The values in the table were not taken from experiment but calculated with PBEsol in ABINIT 10.8.3: they gave the density and Fermi velocity of 12 crystals of two elements. Only the mean atomic mass was independent of the calculations, being fixed by the formula of each crystal.

\begin{tabular}{lrrrr}
\hline
crystal & structure & density (g/cm³) & mean Fermi velocity (×10⁵ m/s) & mean atomic mass (u) \\
\hline
TiN & P6\_3/mmc & 4.70 & 4.9 & 30.94 \\
ScAl & CsCl type & 3.19 & 4.5 & 35.97 \\
CoSi & rock salt & 5.89 & 4.4 & 43.51 \\
ScCu & CsCl type & 5.45 & 5.0 & 54.25 \\
TiCu & CsCl type & 6.60 & 2.0 & 55.71 \\
ZrNi & Cmcm & 7.70 & 3.2 & 74.96 \\
ScCd & CsCl type & 6.17 & 3.3 & 78.68 \\
LaMg & CsCl type & 4.55 & 3.7 & 81.61 \\
TaC & P6\_3/mmc & 12.42 & 6.4 & 96.48 \\
RhMo3 & P-6m2 & 10.83 & 3.9 & 97.69 \\
LiAu & I4\_1/amd & 10.74 & 7.9 & 101.95 \\
NaPb & P4/mmm & 6.91 & 10.6 & 115.09 \\
\hline
\end{tabular}

As a rule, though not without exceptions, the crystals with the higher mean atomic mass were also those with the higher density. For LaMg compared with CoSi, the tendency was reversed. The mean atomic mass was 81.61 u against 43.51 u, while the density was 4.55 g/cm³ against 5.89 g/cm³, so LaMg had the higher mean atomic mass and still the lower density. For LaMg the mean atomic mass was higher than for CoSi, but the density was lower. The volume per atom explained this: 29.8 Å³ for LaMg, 12.3 Å³ for CoSi. With density equal to mean atomic mass over volume per atom, the larger volume gave LaMg the lower value. In this set, the density ranged from 3.19 g/cm³ for ScAl to 12.42 g/cm³ for TaC. Averaged over the 3 crystals that contain scandium, the density was 4.94 g/cm³. The remaining crystals averaged 7.82 g/cm³.